### Elastic constant C11 and Young's modulus in a set of crystals that contain silicon

This table holds calculated elastic constant C11 and Young's modulus for 18 crystals that contain silicon. The method was LDA, run in SIESTA. The mean atomic mass is not a calculated result. It follows directly from the formula.

<table>
<tr><th>crystal</th><th>structure</th><th>mean atomic mass (u)</th><th>C11 (GPa)</th><th>Young's modulus (GPa)</th></tr>
<tr><td>SiGe4Sn3</td><td>P-43m</td><td>84.34</td><td>95.7</td><td>92.83</td></tr>
<tr><td>SiSn</td><td>P-3m1</td><td>73.40</td><td>77.5</td><td>57.59</td></tr>
<tr><td>SiSn</td><td>P3m1</td><td>73.40</td><td>118.6</td><td>93.60</td></tr>
<tr><td>Si6SnPb</td><td>R3m</td><td>61.80</td><td>135.9</td><td>103.08</td></tr>
<tr><td>Si7Pb</td><td>I-42m</td><td>50.47</td><td>131.8</td><td>126.23</td></tr>
<tr><td>VCoSi</td><td>half-Heusler</td><td>45.99</td><td>370.5</td><td>290.27</td></tr>
<tr><td>Si6GeSn</td><td>R3m</td><td>44.98</td><td>161.5</td><td>131.97</td></tr>
<tr><td>MnSi</td><td>CsCl type</td><td>41.51</td><td>375.9</td><td>310.47</td></tr>
<tr><td>Si7Sn</td><td>P-43m</td><td>39.41</td><td>138.6</td><td>133.28</td></tr>
<tr><td>Si7Sn</td><td>I-42m</td><td>39.41</td><td>139.8</td><td>135.37</td></tr>
<tr><td>MgCu2SiS4</td><td>I-42m</td><td>38.47</td><td>118.0</td><td>79.63</td></tr>
<tr><td>LiCo2Si</td><td>Heusler</td><td>38.22</td><td>356.1</td><td>333.20</td></tr>
<tr><td>MoSiC2</td><td>P-4m2</td><td>37.01</td><td>340.6</td><td>171.50</td></tr>
<tr><td>Si7Ge</td><td>P-43m</td><td>33.65</td><td>150.7</td><td>148.23</td></tr>
<tr><td>AlSiPS</td><td>P3m1</td><td>29.53</td><td>141.8</td><td>56.85</td></tr>
<tr><td>Mg4SiSnO8</td><td>F-43m</td><td>26.57</td><td>255.0</td><td>212.89</td></tr>
<tr><td>MgSiN2</td><td>P3m1</td><td>20.10</td><td>305.3</td><td>215.06</td></tr>
<tr><td>Si3N4</td><td>P6_3/m</td><td>20.04</td><td>416.7</td><td>310.57</td></tr>
</table>

- On the whole, a crystal with a higher elastic constant C11 also has a higher Young's modulus. This is a tendency, not a law.
- Compare AlSiPS and SiSn (P3m1). AlSiPS has the higher elastic constant C11, 141.8 GPa against 118.6 GPa. But its Young's modulus, 56.85 GPa, is lower than the 93.60 GPa of SiSn (P3m1).
- LiCo2Si has the highest Young's modulus in the table, at 333.20 GPa. AlSiPS has the lowest Young's modulus, at 56.85 GPa.
- Take the averages. The 8 crystals that contain tin come to 120.08 GPa in Young's modulus, and the rest to 204.20 GPa.